# Calculated density of states near the Fermi level, net spin moment per atom and maximum atomic orbital moment for crystals that contain cobalt

The workflow computed density of states near the Fermi level, net spin moment per atom and maximum atomic orbital moment for 17 crystals that contain cobalt. It used PBEsol+SOC as the method and VASP as the program. The results are collected in the following table. Structure relaxation was done in a separate step with PBEsol. The chemical formula alone gives the mean atomic mass. It is listed for reference, not as a calculated result.

```
crystal     structure  DOS within 0.2 eV of the Fermi level (states/eV per atom)  net moment per atom (μB)  max. orbital moment of an atom (μB)  mean atomic mass (u)
YCo2      cubic Laves                                                       1.33                      0.55                                0.088                 68.92
FeCo2Pd        P4/mmm                                                       0.91                      1.60                                0.086                 70.03
Co3Rh      Cu3Au type                                                       1.41                      1.36                                0.075                 69.93
Sc2AlCo        P4/mmm                                                       0.53                      0.13                                0.036                 43.96
AlCoCuRu         P4mm                                                       1.18                      0.39                                0.066                 62.63
Co2AuSn        P4/mmm                                                       0.82                      0.30                                0.026                108.39
Mn4Co3Pd       P4/mmm                                                       0.78                      2.12                                0.044                 62.87
CoSb           P6/mmm                                                       0.76                      0.17                                0.002                 90.35
Ti2Co          I4/mmm                                                       0.89                      0.06                                0.013                 51.56
In2Fe4Co         R-3m                                                       0.66                      1.44                                0.059                 73.14
FeCoNiPt         Pmmm                                                       0.74                      1.36                                0.080                 92.14
FeCo3      Cu3Au type                                                       1.13                      1.79                                0.073                 58.16
FeCo        CsCl type                                                       0.82                      2.24                                0.066                 57.39
CoCuPdPt         Pmmm                                                       1.34                      0.64                                0.168                105.99
CoO         rock salt                                                       1.98                      1.32                                0.175                 37.47
DyGa5Co        P4/mmm                                                       1.02                      0.64                                2.487                 81.44
FeCo2Ni        P4/mmm                                                       0.94                      1.60                                0.073                 58.10
```

The density of states near the Fermi level and the maximum atomic orbital moment mostly rise together. Where the density of states near the Fermi level is higher, the maximum atomic orbital moment is usually larger too. The tendency does not hold for every pair. For Co3Rh, the density of states near the Fermi level is higher than for DyGa5Co (1.41 states/eV per atom and 1.02 states/eV per atom), but the maximum atomic orbital moment is smaller (0.075 μB and 2.487 μB). The highest density of states near the Fermi level in the table is that of CoO, 1.98 states/eV per atom. The lowest is that of Sc2AlCo, 0.53 states/eV per atom.